**Crystals that contain copper, mean nearest-neighbour distance and density of states near the Fermi level**

Calculated mean nearest-neighbour distance and density of states near the Fermi level for 15 crystals that contain copper (LDA, SIESTA).

```
crystal	structure	mean nearest-neighbour distance (Å)	DOS within 0.2 eV of the Fermi level (states/eV per atom)
YCoCuP2	I-4m2	2.3863	0.314
LiCuAgS2	I-4m2	2.4254	0.541
Al4NiCu	P4/mmm	2.4332	0.328
Cu4Mo	I4/m	2.4475	0.833
Co3Cu3W2	Amm2	2.4530	0.855
Al4Ni2CuAg	P4/mmm	2.5139	0.224
AlCuRh2	P4/mmm	2.5342	0.985
Cu3Sn	Pmmn	2.5486	0.252
AlCuPt2	P4/mmm	2.6160	0.180
NbCu	CsCl type	2.6505	0.653
AlCuAu2	I-4m2	2.6661	0.233
CuAu3Sn4	P2/m	2.7037	0.323
Al7Cu	Cmmm	2.7261	0.340
CuSn2	Cmmm	2.7272	0.420
YCu	CsCl type	2.9145	0.571
```

The density of states near the Fermi level does not follow the mean nearest-neighbour distance in any obvious way across these crystals. The highest density of states near the Fermi level in the table is that of AlCuRh2 (0.985 states/eV per atom), the lowest that of AlCuPt2 (0.180 states/eV per atom). For Al4Ni2CuAg and AlCuRh2 the mean nearest-neighbour distance is almost equal (2.5139 Å, 2.5342 Å), while the density of states near the Fermi level is 0.224 states/eV per atom for the first and 0.985 states/eV per atom for the second.

Not all of these crystals need be possible to make. The calculations do not settle that, and some exist only on paper.